Here are 19 point defects in crystals that contain chlorine with their defect formation energy and gap between filled and empty levels. The values come from PBEsol calculations run in GPAW.

```json
[
  {"crystal": "CsTlICl", "crystal structure": "P4mm", "defect": "Cs-on-Tl antisite, cell of 32 atoms", "defect formation energy (eV)": -1.77, "gap between filled and empty levels (eV)": 2.562},
  {"crystal": "KICl2", "crystal structure": "P2_1/c", "defect": "Cl-on-I antisite (3-fold site), cell of 32 atoms", "defect formation energy (eV)": 0.49, "gap between filled and empty levels (eV)": 2.105},
  {"crystal": "Rb2CdCl4", "crystal structure": "I4/mmm", "defect": "Cd interstitial, cell of 36 atoms", "defect formation energy (eV)": 1.39, "gap between filled and empty levels (eV)": 1.516},
  {"crystal": "BaClF", "crystal structure": "P4/nmm", "defect": "Cl vacancy, cell of 23 atoms", "defect formation energy (eV)": 4.54, "gap between filled and empty levels (eV)": 0.665},
  {"crystal": "CrClO", "crystal structure": "–", "defect": "Cl vacancy, sheet, cell of 23 atoms", "defect formation energy (eV)": 2.76, "gap between filled and empty levels (eV)": 0.606},
  {"crystal": "NaCl", "crystal structure": "rock salt", "defect": "Cl vacancy, cell of 31 atoms", "defect formation energy (eV)": 0.76, "gap between filled and empty levels (eV)": 0.336},
  {"crystal": "Cs2SnCl6", "crystal structure": "Fm-3m", "defect": "Cl vacancy, cell of 35 atoms", "defect formation energy (eV)": 2.27, "gap between filled and empty levels (eV)": 0.163},
  {"crystal": "CsCl", "crystal structure": "rock salt", "defect": "Cl vacancy, cell of 31 atoms", "defect formation energy (eV)": 0.32, "gap between filled and empty levels (eV)": 0.133},
  {"crystal": "Cs6BrCl5", "crystal structure": "Cmmm", "defect": "Cl vacancy (site 1 of 3), cell of 23 atoms", "defect formation energy (eV)": 4.45, "gap between filled and empty levels (eV)": 0.103},
  {"crystal": "Na2CdCl4", "crystal structure": "Pbam", "defect": "Cl interstitial, cell of 29 atoms", "defect formation energy (eV)": 1.15, "gap between filled and empty levels (eV)": 0.060},
  {"crystal": "Na3Li3I2Cl4", "crystal structure": "P2/m", "defect": "Cl vacancy (site 1 of 2), cell of 23 atoms", "defect formation energy (eV)": 4.43, "gap between filled and empty levels (eV)": 0.058},
  {"crystal": "K4Na4AsPCl2", "crystal structure": "Pm", "defect": "P interstitial, cell of 25 atoms", "defect formation energy (eV)": 0.63, "gap between filled and empty levels (eV)": 0.052},
  {"crystal": "FeAsCl", "crystal structure": "Pmn2_1", "defect": "As vacancy, cell of 23 atoms", "defect formation energy (eV)": 2.65, "gap between filled and empty levels (eV)": 0.017},
  {"crystal": "Cu4BN2Cl", "crystal structure": "P4/mmm", "defect": "Cl-on-N antisite, cell of 32 atoms", "defect formation energy (eV)": 2.05, "gap between filled and empty levels (eV)": 0.000},
  {"crystal": "AgCl", "crystal structure": "rock salt", "defect": "Cl vacancy, cell of 31 atoms", "defect formation energy (eV)": 0.59, "gap between filled and empty levels (eV)": 0.000},
  {"crystal": "MnBiS2Cl", "crystal structure": "C2/m", "defect": "Bi-on-Mn antisite (next to 4 Cl and 2 S), cell of 30 atoms", "defect formation energy (eV)": 1.38, "gap between filled and empty levels (eV)": 0.000},
  {"crystal": "CsRbPdCl6", "crystal structure": "F-43m", "defect": "Rb vacancy, cell of 35 atoms", "defect formation energy (eV)": 5.45, "gap between filled and empty levels (eV)": 0.000},
  {"crystal": "K4NaCl5", "crystal structure": "I4/m", "defect": "K interstitial, cell of 31 atoms", "defect formation energy (eV)": 1.92, "gap between filled and empty levels (eV)": 0.000},
  {"crystal": "Ca3AsCl3", "crystal structure": "Pm-3m", "defect": "Cl interstitial, cell of 29 atoms", "defect formation energy (eV)": -0.45, "gap between filled and empty levels (eV)": 0.000}
]
```

Of all the crystals here, the Cs-on-Tl antisite in CsTlICl has the lowest defect formation energy, −1.77 eV, and the Rb vacancy in CsRbPdCl6 the highest, 5.45 eV. Within this table, knowing the defect formation energy doesn't help much in guessing the gap between filled and empty levels. The defect formation energy hardly differs between the Cd interstitial in Rb2CdCl4 (1.39 eV) and the Bi-on-Mn antisite in MnBiS2Cl (1.38 eV), yet the gap between filled and empty levels does: 1.516 eV against 0.000 eV. Note on the defects: they are neutral, and atoms are exchanged with the pure elements in the energies.